Below are calculated values for 10 films with (101) faces. The table gives the mean nearest-neighbour distance and surface energy, computed with PBEsol in GPAW 26.7.0.

| crystal | crystal structure | film | mean nearest-neighbour distance (Å) | surface energy (J/m²) |
|---|---|---|---|---|
| NiW2(101) | I4/mmm | 8.9 Å | 2.5230 | 3.279 |
| Hf4NiP(101) | P4/mcc | 8.0 Å | 2.6018 | 2.080 |
| Zr2Fe(101) | I4/mcm | 4.2 Å | 2.4297 | 1.892 |
| SrCo2P2(101) | I4/mmm | 3.5 Å | 2.3152 | 1.399 |
| Al2Cu(101) | I4/mcm | 7.5 Å | 2.4958 | 1.300 |
| BaRh2As2(101) | I4/mmm | 3.8 Å | 2.5509 | 1.084 |
| HfTaO4(101) | P4/mmm | 5.8 Å | 2.1055 | 1.074 |
| PtGe4(101) | P4/nbm | 5.7 Å | 2.5147 | 0.808 |
| BaZn2P2(101) | I4/mmm | 7.6 Å | 2.5460 | 0.728 |
| InTe(101) | I4/mcm | 10.8 Å | 2.8759 | 0.423 |

The mean nearest-neighbour distance is largest for InTe(101) (2.8759 Å) and smallest for HfTaO4(101) (2.1055 Å). In this table, the mean nearest-neighbour distance and the surface energy show no clear relation. NiW2(101) and BaZn2P2(101) have nearly the same mean nearest-neighbour distance, 2.5230 Å and 2.5460 Å. Their surface energies differ clearly, with 3.279 J/m² against 0.728 J/m².